**Calculated values of Fermi velocity and degree of spin polarisation near the Fermi level: crystals that contain cobalt**

Listed here are 11 crystals that contain cobalt together with their Fermi velocity and degree of spin polarisation near the Fermi level, as calculated in SIESTA 5.4.2 at the LDA level. Before these calculations, the structures had been relaxed using PBE.

```
crystal   structure  mean Fermi velocity (×10⁵ m/s)  degree of spin polarisation (%)
FeCoB2         Amm2                            2.02                             34.3
FeCoNi         P3m1                            2.35                             65.5
Fe2CoNi          Cm                            2.43                             57.0
CoNiPdPt       Pmmm                            2.53                             69.9
MnCoPdPt       Pmmm                            2.62                             32.2
Co2PdPt        Pmmm                            2.82                             71.9
FeCoPt2        Pmmm                            2.83                             62.2
CoPdPtRu       Pmmm                            2.87                             13.4
CoNiSn2        Pmm2                            2.89                             43.5
CoNiPt2        Pmmm                            2.96                             52.6
Co2Pd     CdI2 type                            3.57                             61.9
```

In this table there is no clear relation between the Fermi velocity and the degree of spin polarisation near the Fermi level. The highest degree of spin polarisation near the Fermi level here belongs to Co2PdPt (71.9 %), and the lowest to CoPdPtRu (13.4 %).